I've put the change in volume per atom, substitution energy and distance to the site's neighbours of 10 point defects in crystals that contain arsenic into the table below. The figures come from PBEsol calculations run in VASP.

```
crystal      crystal structure                      defect  change in volume (%)  substitution energy (eV)  mean distance to neighbours (Å)
Al2Ga4As3P3                 Pm  Sn-doped, cell of 24 atoms                  3.13                       2.2                             2.57
GaInAs2                   P3m1  Si-doped, cell of 36 atoms                 -0.35                       1.4                             2.50
Ga2AsP                    P3m1  Cd-doped, cell of 36 atoms                  0.94                       1.2                             2.56
GaAlAs2                   P3m1  Cd-doped, cell of 36 atoms                  0.93                       1.1                             2.59
Ca3AsCl3                 Pm-3m   O-doped, cell of 28 atoms                 -2.07                       0.9                             2.34
In2AsP                    P3m1  Cd-doped, cell of 36 atoms                 -0.27                       0.7                             2.57
Ga3SbAsP                  P3m1  Sn-doped, cell of 24 atoms                 -0.35                       0.4                             2.58
B3BiSbAs                  P3m1  Si-doped, cell of 24 atoms                 -0.71                       0.1                             2.10
BaZn2As2                I4/mmm   P-doped, cell of 25 atoms                 -0.82                       0.0                             2.47
Ga2SbAs                    R3m  Al-doped, cell of 28 atoms                  0.05                      -0.2                             2.56
```

The change in volume per atom is largest for Sn-doped Al2Ga4As3P3, at 3.13 %, and smallest for O-doped Ca3AsCl3, at -2.07 %. If you compare two crystals, the one with the larger change in volume per atom usually has the larger distance to the site's neighbours as well. Cd-doped Ga2AsP has a larger change in volume per atom than Sn-doped Ga3SbAsP (0.94 % against -0.35 %), but its distance to the site's neighbours, 2.56 Å, is smaller than that of Sn-doped Ga3SbAsP, 2.58 Å. Sn-doped Al2Ga4As3P3 is another exception: its change in volume per atom is larger than that of Cd-doped GaAlAs2 (3.13 % against 0.93 %), yet its distance to the site's neighbours is smaller (2.57 Å against 2.59 Å). The mean change in volume per atom is 0.72 % for the 6 crystals that contain gallium and -0.97 % for all the others.